Maximum atomic spin moment, maximum shift of a host atom, defect formation energy and outward shift of the neighbours across point defects in crystals that contain selenium

Here is a table of 8 point defects in crystals that contain selenium with their maximum atomic spin moment, maximum shift of a host atom, defect formation energy and outward shift of the neighbours, all calculated with r2SCAN in VASP 6.6.1.

```
crystal,crystal structure,defect,max. spin moment of an atom (μB),max. shift of a host atom (Å),defect formation energy (eV),mean outward shift of neighbours (Å)
Al2CdSe4,I-4,"Al vacancy (site 1 of 2), cell of 34 atoms",0.286,0.895,4.66,-0.46
Ga2BiSe4,P4/nnc,"Bi vacancy, cell of 27 atoms",0.117,1.412,2.58,-0.39
Al2Se3,Cc,"Al vacancy (site 2 of 2), cell of 29 atoms",0.222,1.270,1.85,-0.21
Tl3AsSe3,R3m,"As-on-Se antisite, cell of 28 atoms",0.271,0.096,1.68,-0.01
Cr4AlCuSe8,F-43m,"Cr vacancy, cell of 27 atoms",3.141,0.186,3.56,0.03
CaSeO4,I4_1/a,"Ca vacancy, cell of 23 atoms",0.302,0.219,12.13,0.05
CdHgTeSe,Pmm2,"Te-on-Hg antisite, cell of 32 atoms",0.623,0.454,1.83,0.09
FeSe2,Pnnm,"Se-on-Fe antisite, cell of 24 atoms",0.452,0.234,5.07,0.21
```

- If you compare outward shifts of the neighbours and maximum atomic spin moments, the crystals with the larger outward shifts of the neighbours mostly also have the larger maximum atomic spin moments.
- The Al vacancy in Al2Se3 and the Al vacancy in Al2CdSe4 are a case where the trend breaks. Although the Al vacancy in Al2Se3 has the larger outward shift of the neighbours, at -0.21 Å versus -0.46 Å, its maximum atomic spin moment is smaller, at 0.222 μB versus 0.286 μB.
- Likewise, the Se-on-Fe antisite in FeSe2 has a larger outward shift of the neighbours than the Cr vacancy in Cr4AlCuSe8 (0.21 Å and 0.03 Å), while the maximum atomic spin moment of the Se-on-Fe antisite in FeSe2, 0.452 μB, is smaller than the 3.141 μB found for the Cr vacancy in Cr4AlCuSe8.
- At the top end of the maximum atomic spin moment column sits the Cr vacancy in Cr4AlCuSe8 with 3.141 μB. At the bottom end sits the Bi vacancy in Ga2BiSe4 with 0.117 μB.